Calculated maximum zone-centre phonon frequency without LO shift, minimum optical phonon frequency and bulk modulus for crystals of space group P3m1

This table lists the maximum zone-centre phonon frequency without LO shift, minimum optical phonon frequency and bulk modulus of 10 crystals of space group P3m1, as calculated with revPBE in SIESTA 5.4.2.

| crystal | max. phonon at Γ, no LO shift (cm⁻¹) | min. optical phonon at Γ (cm⁻¹) | bulk modulus (GPa) |
|---|---|---|---|
| MgSnAs2 | 313.4 | 55 | 39.56 |
| Al3As2P | 420.5 | 71 | 69.96 |
| Al3P2N | 644.1 | 95 | 92.31 |
| MgSnN2 | 626.7 | 130 | 103.53 |
| ZnSiN2 | 986.4 | 158 | 154.69 |
| WMoN2 | 705.6 | 91 | 274.94 |
| MgSnP2 | 377.2 | 75 | 47.69 |
| YAlN2 | 689.5 | 170 | 127.77 |
| Pb2SeS | 189.1 | 30 | 28.68 |
| GaInSb2 | 196.0 | 35 | 36.80 |

Where the maximum zone-centre phonon frequency without LO shift is higher, the bulk modulus tends to be higher too. Al3P2N and MgSnN2 go against this tendency. The maximum zone-centre phonon frequency without LO shift of Al3P2N is higher (644.1 cm⁻¹ against 626.7 cm⁻¹), but its bulk modulus is lower (92.31 GPa against 103.53 GPa).